For 6 crystals of space group P6_422 that contain boron I calculated the lattice parameter c and formation energy with PBE, using VASP 6.6.1, and collected the results in the table below. The mean atomic mass is listed for reference. It is fixed by the composition, not computed.

| crystal | mean atomic mass (u) | c (Å) | formation energy (eV/atom) |
|---|---|---|---|
| Fe3AgB2 | 49.50 | 8.846 | −0.019 |
| MgNi3B2 | 37.00 | 8.739 | −0.385 |
| BSbO4 | 32.76 | 11.582 | −1.483 |
| AlCo3B2 | 37.57 | 8.704 | −0.317 |
| MgFe3B2 | 35.58 | 8.864 | −0.237 |
| MgMn2NiB2 | 35.75 | 8.986 | −0.174 |

Looking down the columns, crystals with a higher mean atomic mass usually show a smaller lattice parameter c. Compare Fe3AgB2 with MgNi3B2. Although Fe3AgB2 has the higher mean atomic mass, 49.50 u against 37.00 u, its lattice parameter c of 8.846 Å is larger than that of MgNi3B2, 8.739 Å. The lattice parameter c ranges from 8.704 Å for AlCo3B2 up to 11.582 Å for BSbO4.